## Progress table: product of resistivity and mean free path and mean nearest-neighbour distance of crystals that contain tantalum

The table below lists the product of resistivity and mean free path and mean nearest-neighbour distance I have calculated so far for 11 crystals that contain tantalum, using PBEsol in VASP.

\begin{tabular}{lrrr}
\hline
crystal & structure & resistivity × mean free path (×10⁻¹⁶ Ω m²) & mean nearest-neighbour distance (Å) \\
\hline
TaNb2CN2 & P-6m2 & 13.6 & 2.2115 \\
ZrTaSi2 & P4/mmm & 13.2 & 2.5981 \\
ZrTa2NbSi2 & Fmm2 & 13.2 & 2.6238 \\
TaSi2 & Cmcm & 12.9 & 2.5147 \\
TaAl3 & P4/mmm & 11.3 & 2.7822 \\
TiTaCoRu & Pmmm & 10.7 & 2.6296 \\
TiTaRe2 & P4mm & 9.9 & 2.6981 \\
TiTaAlRu & Pmmm & 7.9 & 2.6796 \\
TaAl2Ru & I4/mmm & 7.1 & 2.7427 \\
TaMo & Cmmm & 6.4 & 2.7371 \\
Ta5Mo & Cmmm & 5.8 & 2.7859 \\
\hline
\end{tabular}

I find the largest mean nearest-neighbour distance for Ta5Mo, at 2.7859 Å, and the smallest mean nearest-neighbour distance for TaNb2CN2, at 2.2115 Å. I see a general tendency for a larger mean nearest-neighbour distance to go with a smaller product of resistivity and mean free path. The trend fails for TaAl3 and TiTaAlRu. TaAl3 leads in mean nearest-neighbour distance, 2.7822 Å to 2.6796 Å, and yet its product of resistivity and mean free path of 11.3 ×10⁻¹⁶ Ω m² is larger than the 7.9 ×10⁻¹⁶ Ω m² of TiTaAlRu. These results do not establish that all of the crystals can be made. Some of them exist so far only on paper.